### Maximum atomic spin moment and density of states near the Fermi level, calculated for crystals that contain titanium

Calculated values of maximum atomic spin moment and density of states near the Fermi level are given for 10 crystals that contain titanium. The calculations used PBEsol in Quantum ESPRESSO. Mean atomic masses are given for reference and follow from the formulae.

| crystal | structure | max. spin moment of an atom (μB) | DOS within 0.2 eV of the Fermi level (states/eV per atom) | mean atomic mass (u) |
|---|---|---|---|---|
| TiMo | P4/mmm | 0.0 | 1.29 | 71.91 |
| Ti3Se4 | C2/m | 0.1 | 0.84 | 65.64 |
| Ba2TiRuO6 | Pmm2 | 0.2 | 0.39 | 51.96 |
| TiAs | P6_3/mmc | 0.2 | 0.42 | 61.39 |
| TiVFe2 | P4/mmm | 0.5 | 0.94 | 52.62 |
| TiCo3Pt3Mo | P-4m2 | 0.8 | 0.74 | 113.23 |
| SrLaTiFeO6 | F-43m | 0.9 | 0.39 | 42.62 |
| TiMnN2 | P6_3/mmc | 2.0 | 0.71 | 32.70 |
| ZrTi3CrN5 | I4mm | 2.0 | 0.37 | 35.69 |
| TiMnGa2 | Pmmm | 2.5 | 0.72 | 60.56 |

- As a tendency, a higher mean atomic mass goes with a higher density of states near the Fermi level.
- For Ba2TiRuO6 and TiMnN2 the order is different: Ba2TiRuO6 has the higher mean atomic mass (51.96 u versus 32.70 u), while its density of states near the Fermi level (0.39 states/eV per atom) is lower than that of TiMnN2 (0.71 states/eV per atom).
- TiAs relative to TiVFe2 is a further case. Its mean atomic mass is higher (61.39 u and 52.62 u respectively), whereas its density of states near the Fermi level is lower (0.42 states/eV per atom and 0.94 states/eV per atom respectively).